## Project table of crystals that contain oxygen with minimum direct gaps

For this entry we calculated the minimum direct gaps of 9 crystals that contain oxygen, using PBE+D3(BJ) as implemented in GPAW 26.7.0. The crystal structures were relaxed beforehand with PBEsol, not with the method used for these values. No calculation is needed for the mean atomic mass: it follows from the chemical formula.

\begin{tabular}{lrrr}
\hline
crystal & structure & mean atomic mass (u) & minimum direct gap (eV) \\
\hline
Mg2SiH2O5 & Imm2 & 16 & 4.76 \\
KBe2BO3F2 & R32 & 17 & 6.30 \\
SiO2 & C222\_1 & 20 & 5.64 \\
MgSiO3 & C2/m & 20 & 4.73 \\
Al4SiSnO10 & Amm2 & 26 & 3.82 \\
SiGeO4 & P2\_1 & 27 & 4.23 \\
Mg5Cd2O7 & C2/m & 33 & 2.48 \\
GaInO3 & Cm & 47 & 1.33 \\
BiSbO4 & C2/c & 66 & 2.86 \\
\hline
\end{tabular}

If you sort by mean atomic mass, you will see the minimum direct gap fall as the mean atomic mass rises for most of the crystals, though not for every one. For KBe2BO3F2 and Mg2SiH2O5 the rule breaks down. The mean atomic mass is 17 u for KBe2BO3F2 and 16 u for Mg2SiH2O5, while the minimum direct gap is 6.30 eV for KBe2BO3F2 and 4.76 eV for Mg2SiH2O5, so the minimum direct gap of KBe2BO3F2 is larger. The minimum direct gap ranges from 1.33 eV for GaInO3 up to 6.30 eV for KBe2BO3F2.